Here we collect the mean nearest-neighbour distance and surface energy of 8 films that contain magnesium. The values come from calculations with PET-MAD-S 1.6, run in UPET 0.3.1.

```
crystal         crystal structure    film  mean nearest-neighbour distance (Å)  surface energy (J/m²)
Mg2SiSnN4(100)                I-4  11.8 Å                                1.861                    3.1
BaMgF4(010)                Cmc2_1  14.6 Å                                2.069                    0.4
MgCuSe2(100)               Pmn2_1   4.0 Å                                2.359                    0.4
MgAl2Cu(001)                 Cmcm  10.6 Å                                2.513                    1.6
MgCdSe2(11-20)               P3m1   6.5 Å                                2.547                    0.4
MgAl7(11-20)                 R-3m   7.2 Å                                2.772                    1.0
MgAg(110)               CsCl type  13.9 Å                                2.833                    1.0
LaMgHg2(110)              Heusler   7.9 Å                                3.129                    0.8
```

There is no clear trend between the mean nearest-neighbour distance and the surface energy among these crystals. Of all crystals here, LaMgHg2(110) has the largest mean nearest-neighbour distance, with 3.129 Å. At the other end is Mg2SiSnN4(100), with 1.861 Å.